Calculated substitution energy and maximum atomic spin moment for point defects in crystals that contain germanium

We consider 11 point defects in crystals that contain germanium. Their substitution energy and maximum atomic spin moment were calculated with SIESTA at the PBE level and are listed below.

```
crystal     crystal structure                      defect  substitution energy (eV)  max. spin moment of an atom (μB)
GeSe2                   I-42d  Cl-doped, cell of 24 atoms                      0.09                             0.144
GeSnO4                   P2/c  Al-doped, cell of 24 atoms                     −2.21                             0.169
Co3RuSi3Ge                 R3  Pt-doped, cell of 32 atoms                      0.23                             0.214
Si2GeO6                    C2  Sb-doped, cell of 36 atoms                      2.75                             0.342
HfGe5N8                    Pm   C-doped, cell of 28 atoms                      2.49                             0.617
Hf2SiGeO8                 I-4  Ta-doped, cell of 24 atoms                      3.66                             0.719
Si2GeN4                    Cc   V-doped, cell of 28 atoms                      1.03                             0.903
Ru4Si3Ge                   R3  Mn-doped, cell of 32 atoms                      0.53                             1.407
ScFeGe                  P-62m  Ru-doped, cell of 27 atoms                     −0.61                             2.253
NiPd2RuGe2              P-4m2  Fe-doped, cell of 24 atoms                     −0.22                             2.320
Ge5Sn                    P3m1  Mn-doped, cell of 24 atoms                      1.27                             3.723
```

The substitution energy does not follow the maximum atomic spin moment in any evident way here. Of the crystals listed, Mn-doped Ge5Sn has the largest maximum atomic spin moment, 3.723 μB, and Cl-doped GeSe2 the smallest, 0.144 μB. A mean maximum atomic spin moment of 0.410 μB is found for the 3 crystals that contain oxygen, compared with 1.448 μB for the rest. Here the defects are neutral, and the energies are for atoms exchanged with the pure elements.